Here we list 12 crystals of three elements together with their volume per atom, density, effective electron mass and formation energy. The values are results of mBEEF calculations that we run in VASP.

```
crystal,structure,volume per atom (Å³),density (g/cm³),electron mass (mₑ),formation energy (eV/atom)
CdSiAs2,I-42d,23.93,5.04,0.08,-0.193
Al2CdTe4,P-42m,33.40,4.81,0.18,-0.568
Al2CO,P-4m2,11.02,3.09,0.29,-1.467
AlAuS2,P6_3/mmc,19.39,6.17,0.31,-0.835
NaLi2P,Heusler,14.58,1.93,0.33,-0.685
Sn4Se5S3,Cm,26.21,5.10,0.40,-0.352
ZnBeS2,I-42d,16.97,3.39,0.42,-1.028
Ba2AuN,R3m,28.60,7.05,0.45,-0.713
Li4SnO4,Cmcm,10.37,3.74,0.58,-2.102
SrTiO3,I4/mcm,12.02,5.07,0.64,-3.443
SrCa2As2,P-3m1,31.15,3.39,0.77,-1.314
RuWO4,I4_1md,10.92,8.84,0.94,-1.750
```

The effective electron mass ranges from 0.08 mₑ for CdSiAs2 to 0.94 mₑ for RuWO4. As a rule, where the effective electron mass is larger, the formation energy is lower. Compare Ba2AuN with Al2CO: Ba2AuN has the larger effective electron mass, 0.45 mₑ against 0.29 mₑ, while its formation energy of -0.713 eV/atom is higher than the -1.467 eV/atom of Al2CO. Averaging the effective electron mass gives 0.26 mₑ over the 3 crystals that contain aluminium and 0.51 mₑ over the others.